### Films with (10-10) faces: minimum direct gap and ionisation energy

The following table gives the minimum direct gap and ionisation energy for 8 films with (10-10) faces. The values are results of r2SCAN calculations run in the unnamed code.

```
crystal           crystal structure              film  minimum direct gap (eV)  ionisation energy (eV)
Sc2InN3(10-10)                P-3m1             5.6 Å                     0.69                   3.974
SiC(10-10)                 wurtzite  10.7 Å, H-capped                     3.49                   5.129
MgZnSe2(10-10)                 R-3m             6.6 Å                     1.17                   5.044
AlInCu2O4(10-10)              P-3m1             8.0 Å                     1.26                   4.819
ZnO(10-10)                 wurtzite             8.5 Å                     1.40                   5.873
InN(10-10)                 wurtzite            15.5 Å                     0.30                   5.230
GeC(10-10)                 wurtzite   8.4 Å, H-capped                     3.07                   4.542
MgZnO2(10-10)                  R-3m             5.2 Å                     1.03                   4.016
```

For the crystals considered here, the minimum direct gap and the ionisation energy vary largely independently of each other. The highest ionisation energy in the table belongs to ZnO(10-10) (5.873 eV), whereas the lowest ionisation energy is found for Sc2InN3(10-10) (3.974 eV).